Minimum optical phonon frequency and band gap for a set of crystals of space group Imm2

Calculations with rev-vdW-DF2 in CP2K 2026.2 were carried out for 8 crystals of space group Imm2, and the resulting minimum optical phonon frequency and band gap are tabulated below. Unlike the other columns, the mean atomic mass is obtained from the formula alone and was not calculated.

| crystal | mean atomic mass (u) | min. optical phonon at Γ (cm⁻¹) | band gap (eV) |
|---|---|---|---|
| W3MoTe8 | 139.02 | 18.9 | 0.8 |
| Ga2InSb3 | 103.26 | -28.8 | 0.0 |
| In3SbAsP | 95.35 | 28.5 | 0.0 |
| TaNbP2 | 83.95 | 156.9 | 0.0 |
| Al3SbAs2 | 58.76 | 74.3 | 1.2 |
| Al3SbAsP | 51.43 | 73.0 | 1.2 |
| B3As2P | 35.54 | 181.6 | 1.2 |
| B3AsP2 | 28.22 | 220.6 | 1.2 |

If the crystals are compared pairwise, the one with the higher mean atomic mass mostly has the lower minimum optical phonon frequency. Exceptions do occur. For TaNbP2, a mean atomic mass of 83.95 u is found together with a minimum optical phonon frequency of 156.9 cm⁻¹, and for Al3SbAsP, a mean atomic mass of 51.43 u together with a minimum optical phonon frequency of 73.0 cm⁻¹. Thus TaNbP2 has the higher mean atomic mass, but its minimum optical phonon frequency is higher.

It should be observed that the negative entries in the phonon table stand for imaginary frequencies. Their presence means that the structure is unstable in this form.